**Volume per atom and density for crystals with the cubic perovskite structure**

This table holds calculated volume per atom and density for 9 crystals with the cubic perovskite structure. The calculations used PET-OMAD-S as implemented in UPET. Unlike the other columns, the mean atomic mass follows directly from the formula.

```
crystal  volume per atom (Å³)  mean atomic mass (u)  density (g/cm³)
RbCaF3                   17.5                  36.5            3.473
MgTlH3                   12.6                  46.3            6.128
KWO3                     12.1                  54.2            7.464
CsGeCl3                  28.3                  62.4            3.657
PbGeO3                   11.3                  65.6            9.603
TaAgO3                   12.3                  67.4            9.062
VPbS3                    19.3                  70.9            6.092
CsGeBr3                  32.7                  89.1            4.524
CsGeI3                   39.7                 117.2            4.909
```

PbGeO3 sits at the bottom in volume per atom with 11.3 Å³. CsGeI3 sits at the top with 39.7 Å³. Where the volume per atom is larger, the density is usually lower. CsGeI3 has a larger volume per atom than RbCaF3 (39.7 Å³ against 17.5 Å³). Its density is nevertheless higher: 4.909 g/cm³ against 3.473 g/cm³. CsGeI3 is the denser of the two although its volume per atom is larger. The reason is the mean atomic mass: 117.2 u for CsGeI3 against 36.5 u for RbCaF3. The mean volume per atom is 33.6 Å³ among the 3 crystals that contain caesium and 14.2 Å³ among the others. Along CsGeCl3 28.3 Å³, CsGeBr3 32.7 Å³, CsGeI3 39.7 Å³, one element moves down its group and the volume per atom grows each time.